# A table of crystals of space group R3m with their band gaps

For 11 crystals of space group R3m, the band gaps were calculated with revPBE, using GPAW, and are collected in the table that follows. The crystal structures used here had previously been relaxed with PBE. It should be kept in mind that the mean atomic mass follows from the formula alone and is not a computed result.

| crystal | band gap (eV) | mean atomic mass (u) |
|---|---|---|
| AlInAs2 | 0.45 | 73 |
| ZrHfPb2O6 | 3.10 | 78 |
| InAlSb2 | 0.27 | 96 |
| GeSn2C | 0.00 | 81 |
| InBSb2 | 0.00 | 92 |
| Si2GeC | 0.00 | 35 |
| TiTaC2 | 0.00 | 63 |
| GaInP2 | 0.64 | 62 |
| ZnCdTe2 | 0.75 | 108 |
| MgCdTeS | 0.82 | 74 |
| GaAlSb2 | 0.26 | 85 |

Averaged over the 3 crystals that contain carbon, the band gap is 0.00 eV. For the remaining crystals the mean is 0.79 eV. No clear tendency links the mean atomic mass with the band gap in this set of crystals.